## Selenium-doped crystals: computed change in volume per atom and distance to the site's neighbours

Listed are 14 selenium-doped crystals with their change in volume per atom and distance to the site's neighbours, all calculated with GFN1-xTB as implemented in tblite 0.8.0.

```
crystal      crystal structure                                                                defect  change in volume (%)  mean distance to neighbours (Å)
AlGaIn4P6                 P3m1                                            Se-doped, cell of 36 atoms                   1.1                             2.59
In3AsP2                   Pmm2                                            Se-doped, cell of 24 atoms                   1.9                             2.69
Al5GaAs6                  Pmm2                                            Se-doped, cell of 48 atoms                   1.4                             2.54
Al2In2AsP3                  Pm                                            Se-doped, cell of 32 atoms                   1.0                             2.64
Al2Ga3As2P3                 Cm                                            Se-doped, cell of 30 atoms                   2.4                             2.51
C                         R-3m                                            Se-doped, cell of 52 atoms                  11.4                             1.86
CuI                   wurtzite                                            Se-doped, cell of 36 atoms                  -1.8                             2.41
Al3AsP2                   P3m1                                            Se-doped, cell of 48 atoms                   1.8                             2.51
Ga2In2AsP3                 R3m                                            Se-doped, cell of 32 atoms                   1.8                             2.61
GaAlAs2                     Cm                                            Se-doped, cell of 32 atoms                   1.8                             2.55
Nb3S4                   P6_3/m                                            Se-doped, cell of 28 atoms                   0.8                             2.65
Ga3As2P                   P3m1  Se-doped, +0.5% biaxial strain in the (0001) plane, cell of 24 atoms                   2.3                             2.58
B3As2P                    Imm2                                            Se-doped, cell of 30 atoms                   0.2                             2.08
Ga5BAs6                   Pmm2                                            Se-doped, cell of 24 atoms                   0.8                             2.59
```

The distances to the site's neighbours span 1.86 Å (Se-doped C) to 2.69 Å (Se-doped In3AsP2). In this set, distances to the site's neighbours and changes in volume per atom vary without any clear connection. The 4 crystals that contain indium have a mean distance to the site's neighbours of 2.63 Å, the others one of 2.43 Å.